### Screening of crystals of space group C222_1: volumes per atom

The table below lists the volumes per atom of 18 crystals of space group C222_1, calculated with PET-OMat-S in UPET. The mean atomic mass is determined by the formula of each crystal and is therefore independent of the calculations.

| crystal | mean atomic mass (u) | volume per atom (Å³) |
|---|---|---|
| CO2 | 14.67 | 8.147 |
| Ga2InN3 | 49.38 | 13.084 |
| BaTiO3 | 46.64 | 13.811 |
| SiGeO4 | 27.45 | 15.336 |
| SiO2 | 20.03 | 15.621 |
| GeO2 | 34.88 | 16.930 |
| AlGaBP3 | 33.41 | 17.331 |
| SnSiO4 | 35.13 | 17.355 |
| Al3As2P | 43.63 | 22.599 |
| SnO2 | 50.24 | 23.306 |
| ScGaSb2 | 89.55 | 23.855 |
| SiS2 | 30.74 | 24.774 |
| Ga3SbAs2 | 80.13 | 25.777 |
| NaLiAl2Se4 | 49.97 | 26.372 |
| Ba2SiGe3 | 86.77 | 28.195 |
| SiSe2 | 62.01 | 29.909 |
| K4ZnAs2 | 53.09 | 34.772 |
| K4ZnBi2 | 91.39 | 42.887 |

On the whole, a larger volume per atom is accompanied by a higher mean atomic mass. One departure from the trend concerns SiS2 and Ga2InN3. With 24.774 Å³ against 13.084 Å³, SiS2 has the larger volume per atom, but its mean atomic mass (30.74 u) is lower than that of Ga2InN3 (49.38 u).